**Elastic constant C11, Debye temperature and mean nearest-neighbour distance of crystals that contain indium**

We calculated the elastic constant C11, Debye temperature and mean nearest-neighbour distance of 12 crystals that contain indium with PBEsol, using VASP 6.6.1. The table collects the results.

```
crystal         structure  C11 (GPa)  elastic Debye temperature (K)  mean nearest-neighbour distance (Å)
ScGa2InO6            P3m1     263.00                         467.52                                2.015
ScAlIn2N4            R-3m     380.48                         620.84                                2.203
Rb2NaInF6           Fm-3m      79.95                         301.41                                2.298
Y3InN4               R-3m     330.90                         546.41                                2.394
InAgS2              I-42d      75.47                         210.80                                2.486
AlGa2In2As5           R3m     109.51                         285.24                                2.488
InCdPS                R3m     104.01                         260.10                                2.523
ScAl2InSe6             R3     115.87                         288.51                                2.575
AlIn3Sb2P2            R3m      87.06                         242.08                                2.610
InCuTe2             I-42d      68.38                         199.45                                2.620
GaInSb2               R3m      79.52                         214.51                                2.695
InPtSn       half-Heusler     150.87                         209.85                                2.773
```

Crystals with a higher Debye temperature mostly have a higher elastic constant C11 too. Compare Rb2NaInF6 and InPtSn. The Debye temperature of Rb2NaInF6 is higher, 301.41 K against 209.85 K, but its elastic constant C11 is lower: 79.95 GPa against 150.87 GPa. The elastic constant C11 ranges from 68.38 GPa for InCuTe2 up to 380.48 GPa for ScAlIn2N4. Averaged over the 3 crystals that contain scandium, the elastic constant C11 is 253.12 GPa. Over the remaining ones it is 120.63 GPa. Not all of these crystals are necessarily makeable, and the calculations do not show which are. Some exist only on paper.